Summary of effective electron mass and volume per atom for crystals that contain silicon

The table below lists the effective electron mass and volume per atom of 18 crystals that contain silicon, calculated at the rSCAN level with VASP.

```
crystal        structure  electron mass (mₑ)  volume per atom (Å³)
SiSn         zinc blende               0.141                27.360
Si3Ge7               R3m               0.233                22.033
SnSiO4              P2_1               0.573                17.807
HfSi2O6             C222               0.562                16.744
Si2GeSnO8             P1               0.649                16.667
HfNiSi      half-Heusler               0.642                15.751
SiGeO4                C2               0.614                15.544
Si2GeO6             C222               0.543                14.561
KAlSiO4             P31c               0.496                14.326
Si2CO6              C222               0.540                11.474
Si3Ge2SnN8            C2               0.318                10.996
ZrSi3Ge2N8            C2               0.458                10.994
MgSiN2               R3m               0.290                10.744
ZnSiN2              P3m1               0.269                10.439
Si2GeSnO8           Pmmm               0.321                 9.288
Mg2SiGeO6           C2/m               0.381                 8.580
MgSiO3               R3c               0.442                 8.316
Si3GeO8             C2/m               0.469                 8.129
```

The volume per atom and the effective electron mass do not appear to be related in any consistent way here. At the top of the range for effective electron mass is Si2GeSnO8 (P1), with 0.649 mₑ. At the bottom is SiSn, with 0.141 mₑ. The 11 crystals that contain oxygen have a mean effective electron mass of 0.508 mₑ, against 0.336 mₑ for the remainder. The calculations do not indicate which of these crystals can be made. Some have so far been described only on paper.